### Calculated minimum direct gaps of crystals of three elements

For 19 crystals of three elements, the minimum direct gaps were calculated with PBE using Elk 10.4.9, and the results are collected below. Lattice parameters and atomic positions were fixed at the values from a PBEsol relaxation. The mean atomic mass is taken from the formulas. It is not an output of the calculations.

```
crystal         structure  mean atomic mass (u)  minimum direct gap (eV)
BaCaF4               R-3m                 42.23                     6.85
GaAlN2              P-4m2                 31.18                     2.85
CsIF2                R-3m                 74.45                     2.73
LaAgF4              P-6m2                 53.80                     2.60
HfSnO4               Cmmm                 60.20                     2.41
LiGaS2              P-3m1                 35.20                     2.11
MgZn2O3             P-3m1                 33.84                     1.96
HfGeO3   cubic perovskite                 59.82                     1.87
ZrGeO3   cubic perovskite                 42.37                     1.85
Ga4AsP3             P-4m2                 55.84                     1.46
Al4As3P              Pmm2                 45.46                     1.42
Al4As3P              Amm2                 45.46                     1.42
Si3SnC4              Amm2                 31.38                     1.34
Si2PbC3             I-4m2                 49.90                     1.13
YGa4N5               R-3m                 43.78                     0.78
Mg3TeC              Pm-3m                 42.51                     0.77
Si2GeC              I-42d                 35.20                     0.46
MgGeN2               P3m1                 31.24                     0.26
RbSnI3   cubic perovskite                116.98                     0.17
```

RbSnI3 sits at the bottom of the minimum direct gap range with 0.17 eV, and BaCaF4 at the top with 6.85 eV. Knowing the minimum direct gap of a crystal here says little about its mean atomic mass. For the 3 crystals that contain fluorine, the mean minimum direct gap comes to 4.06 eV. The other crystals average 1.39 eV.